The table below lists the minimum direct gaps of 10 crystals of space group Imm2, as I calculated them with HSEsol in VASP. For the structures I relied on a prior relaxation with r2SCAN. No calculation was needed for the mean atomic mass, since the formula fixes it.

```
crystal     mean atomic mass (u)  minimum direct gap (eV)
LaSc3O6                    36.98                    5.207
HfSiO4                     45.10                    6.433
LaSc3S6                    46.61                    1.869
Zn5TeSeS3                  62.97                    2.068
GaIn2P3                    65.38                    1.610
MgZn3CdSe5                 72.77                    2.167
LaSc3Se6                   74.76                    1.404
In5As3P2                   86.08                    0.622
Zn3Te2Se                   88.39                    1.912
In3SbAsP                   95.35                    0.336
```

The minimum direct gap ranges from 0.336 eV for In3SbAsP to 6.433 eV for HfSiO4. As a rule, the mean atomic mass falls as the minimum direct gap rises in this table, though not in every case.

One deviation concerns MgZn3CdSe5 and LaSc3S6: with 2.167 eV against 1.869 eV, MgZn3CdSe5 has the larger minimum direct gap, yet its mean atomic mass, 72.77 u, is higher than the 46.61 u of LaSc3S6. Compared with GaIn2P3, Zn3Te2Se is also out of line. Its minimum direct gap is larger (1.912 eV against 1.610 eV), whereas its mean atomic mass is higher (88.39 u against 65.38 u). For the crystals that contain indium, 3 in all, the minimum direct gap averages 0.856 eV, while the others average 3.009 eV.